For 9 crystals that contain silicon, the mean nearest-neighbour distances were calculated with PET-MAD-S 1.6, using UPET 0.3.1, and the results are collected in the table. The mean atomic mass in the table is not a calculated result but follows directly from the formula.

```json
[
  {"crystal": "W2SiGe3 (Amm2)", "mean nearest-neighbour distance (Å)": 2.646, "mean atomic mass (u)": 102.3},
  {"crystal": "Si5Pb3 (Amm2)", "mean nearest-neighbour distance (Å)": 2.504, "mean atomic mass (u)": 95.3},
  {"crystal": "Ni3PtSi3Ge (Pm)", "mean nearest-neighbour distance (Å)": 2.318, "mean atomic mass (u)": 66.0},
  {"crystal": "SiSe2 (Fd-3m)", "mean nearest-neighbour distance (Å)": 2.274, "mean atomic mass (u)": 62.0},
  {"crystal": "TaSi3Ge2C2 (Cmm2)", "mean nearest-neighbour distance (Å)": 2.043, "mean atomic mass (u)": 54.3},
  {"crystal": "ZrTi3Si3Ge (Pm)", "mean nearest-neighbour distance (Å)": 2.526, "mean atomic mass (u)": 49.0},
  {"crystal": "Si6SnC3 (Cm)", "mean nearest-neighbour distance (Å)": 1.927, "mean atomic mass (u)": 32.3},
  {"crystal": "Si3SnO8 (P3m1)", "mean nearest-neighbour distance (Å)": 1.625, "mean atomic mass (u)": 27.6},
  {"crystal": "SiC (Fmmm)", "mean nearest-neighbour distance (Å)": 1.745, "mean atomic mass (u)": 20.0}
]
```

In the mean nearest-neighbour distance column, the top value is found for W2SiGe3 and the bottom value for Si3SnO8, 2.646 Å and 1.625 Å respectively. In most pairs of crystals, the one with the higher mean atomic mass also has the larger mean nearest-neighbour distance. Ni3PtSi3Ge and ZrTi3Si3Ge go against this tendency: Ni3PtSi3Ge has the higher mean atomic mass (66.0 u against 49.0 u), yet its mean nearest-neighbour distance is smaller, 2.318 Å against 2.526 Å.